Table of volume per atom and band gap for crystals of three elements

For 16 crystals of three elements, the volume per atom and band gap given here were calculated with HSE06, using the unnamed plane-wave code. Unlike the other columns, the mean atomic mass comes from the formula alone and not from the calculations.

| crystal | structure | volume per atom (Å³) | mean atomic mass (u) | band gap (eV) |
|---|---|---|---|---|
| TiAl5Rh | P4/mmm | 15.919 | 41 | 0.0 |
| Ti3SnO8 | C222 | 11.917 | 33 | 4.0 |
| In4Bi3Sb | P-43m | 37.527 | 151 | 0.0 |
| LaNbS4 | C2/c | 23.394 | 60 | 1.2 |
| Nb4Se3S | P-6m2 | 17.000 | 80 | 0.0 |
| Sc2Sn2O7 | C2/m | 14.357 | 40 | 4.7 |
| Al4RuOs | Pmc2_1 | 13.811 | 67 | 0.0 |
| Zr2Nb4C3 | P-3m1 | 14.790 | 66 | 0.0 |
| Sr2PdO3 | Immm | 15.012 | 55 | 2.1 |
| SiGe3Sn2 | Imm2 | 26.013 | 81 | 0.5 |
| Ge2N2O | Cmc2_1 | 13.896 | 38 | 4.4 |
| ZrNiGe | half-Heusler | 16.619 | 74 | 0.8 |
| MgHg3Te4 | P-43m | 34.944 | 142 | 0.7 |
| HfMoN2 | P312 | 10.768 | 76 | 0.0 |
| NbAl2W5 | P-4m2 | 15.515 | 133 | 0.0 |
| NaNbO3 | P4mm | 12.377 | 33 | 3.1 |

As a rule, though with some exceptions, the crystals with the larger volumes per atom also have the higher mean atomic masses. For TiAl5Rh (volume per atom 15.919 Å³, mean atomic mass 41 u) and HfMoN2 (volume per atom 10.768 Å³, mean atomic mass 76 u), the tendency fails: the larger volume per atom belongs to TiAl5Rh, yet its mean atomic mass is lower. Among these crystals, In4Bi3Sb has the largest volume per atom, at 37.527 Å³, and HfMoN2 the smallest, at 10.768 Å³. For the 5 crystals in the table that contain oxygen, the mean volume per atom comes to 13.512 Å³. The remaining crystals have a mean of 20.573 Å³.